## A table of crystals of space group Immm with their formation energy and density of states near the Fermi level

Here are 18 crystals of space group Immm together with their formation energy and density of states near the Fermi level. These values are calculated, not measured: the method is PBEsol, and the program is VASP.

| crystal | formation energy (eV/atom) | DOS within 0.2 eV of the Fermi level (states/eV per atom) |
|---|---|---|
| Ni3Pd2 | 0.05 | 1.618 |
| EuZnSn | -0.55 | 1.422 |
| Sc2AlSi2 | -0.75 | 0.504 |
| HfMo2N3 | -0.89 | 0.455 |
| Ti2MoN3 | -1.44 | 0.449 |
| Zr4MoN5 | -1.63 | 0.435 |
| ZrTi2N3 | -1.90 | 0.401 |
| HfTi4N5 | -1.94 | 0.395 |
| Zr2HfTi2N5 | -1.92 | 0.379 |
| Ta2WC3 | -0.38 | 0.366 |
| Zr2NbN3 | -1.72 | 0.357 |
| Al2Cu | -0.07 | 0.339 |
| In2Cu | 0.17 | 0.311 |
| Zr4HfN5 | -1.97 | 0.302 |
| K2Au3 | -0.26 | 0.209 |
| CoPd2Si6 | -0.40 | 0.196 |
| SrY2CoO5 | -2.83 | 0.180 |
| La5As4P | -1.54 | 0.119 |

Reading down the formation energy column, In2Cu has the highest value at 0.17 eV/atom, and SrY2CoO5 has the lowest at -2.83 eV/atom. In this set of crystals, knowing the formation energy tells us little about the density of states near the Fermi level. If we pick out the 8 crystals that contain nitrogen, their mean formation energy is -1.68 eV/atom, compared with -0.66 eV/atom for the remaining ones.